**Outward shift of the neighbours, defect formation energy and maximum shift of a host atom in a set of point defects in crystals that contain germanium**

The table below lists the outward shift of the neighbours, defect formation energy and maximum shift of a host atom of 7 point defects in crystals that contain germanium, all calculated with PET-OMAD-S in UPET.

| crystal | crystal structure | defect | mean outward shift of neighbours (Å) | defect formation energy (eV) | max. shift of a host atom (Å) |
|---|---|---|---|---|---|
| GeSb2Te2Se2 | – | Sb-on-Ge antisite, sheet, cell of 28 atoms | 0.120 | 0.086 | 0.142 |
| Si6GeSn | Pm | Ge vacancy, cell of 31 atoms | -0.443 | 1.817 | 1.271 |
| CuGeAs | half-Heusler | As-on-Cu antisite, cell of 24 atoms | 0.134 | 1.207 | 0.151 |
| Si3Ge4Sn | Cm | Si-on-Ge antisite (site 6 of 8), cell of 32 atoms | -0.034 | 0.042 | 0.038 |
| LiPd2Ge | Heusler | Li-on-Pd antisite, cell of 32 atoms | 0.004 | 0.259 | 0.035 |
| SiGe2Sn | R3m | Si-on-Ge antisite (next to 3 Si and 1 Sn), cell of 28 atoms | -0.043 | 0.137 | 0.048 |
| SiGe5N8 | R-3m | N vacancy (next to 4 Ge), cell of 27 atoms | -0.016 | 2.268 | 0.152 |

The maximum shift of a host atom spans from 0.035 Å for the Li-on-Pd antisite in LiPd2Ge to 1.271 Å for the Ge vacancy in Si6GeSn. On the whole, the maximum shift of a host atom goes up with the defect formation energy: where the defect formation energy is higher, the maximum shift of a host atom tends to be larger too. The Li-on-Pd antisite in LiPd2Ge and the Sb-on-Ge antisite in GeSb2Te2Se2 go against this. Although the Li-on-Pd antisite in LiPd2Ge has the higher defect formation energy of the two, 0.259 eV against 0.086 eV, its maximum shift of a host atom is smaller, 0.035 Å against 0.142 Å. Throughout, the defects carry no charge, and the atoms added or removed are exchanged with the pure elements.